# Crystals of space group P-4m2 that contain arsenic compared by density and lattice parameter a

For 11 crystals of space group P-4m2 that contain arsenic we calculated the density and lattice parameter a with PBE+D3, using CP2K. The results are collected in the table below. Note for newcomers: the mean atomic mass column comes from the chemical formula, not from the calculations.

```
crystal      density (g/cm³)  a (Å)  mean atomic mass (u)
In2SbAs                5.449  4.516                 106.6
GaIn3Sb2As2            5.415  4.439                 100.9
In2AsP                 5.040  4.277                  83.9
Ga2SbAs                5.260  4.220                  84.0
Al2SbAs                3.941  4.212                  62.7
GaInAs2                5.283  4.195                  83.6
GaIn3As2P2             4.972  4.189                  78.2
AlGaIn2As4             4.994  4.188                  78.3
AlGa2InAs4             4.885  4.114                  72.6
GaAlAs2                4.390  4.044                  61.6
Mg2CdAs2               4.713  3.920                  62.2
```

Of the crystals listed, In2SbAs has the largest lattice parameter a (4.516 Å) and Mg2CdAs2 has the smallest lattice parameter a (3.920 Å). The table shows a positive tendency between lattice parameter a and mean atomic mass. A larger lattice parameter a mostly comes with a higher mean atomic mass. Al2SbAs and AlGaIn2As4 go against this tendency. The lattice parameter a of Al2SbAs (4.212 Å) is larger than that of AlGaIn2As4 (4.188 Å), yet its mean atomic mass (62.7 u) is lower than the mean atomic mass of AlGaIn2As4 (78.3 u). Take Al2SbAs 4.212 Å, Ga2SbAs 4.220 Å, In2SbAs 4.516 Å. Here one element steps down its group each time, and the lattice parameter a goes up every time. Averaged over the 4 crystals that contain antimony, the lattice parameter a is 4.347 Å, compared with 4.132 Å for the remaining crystals.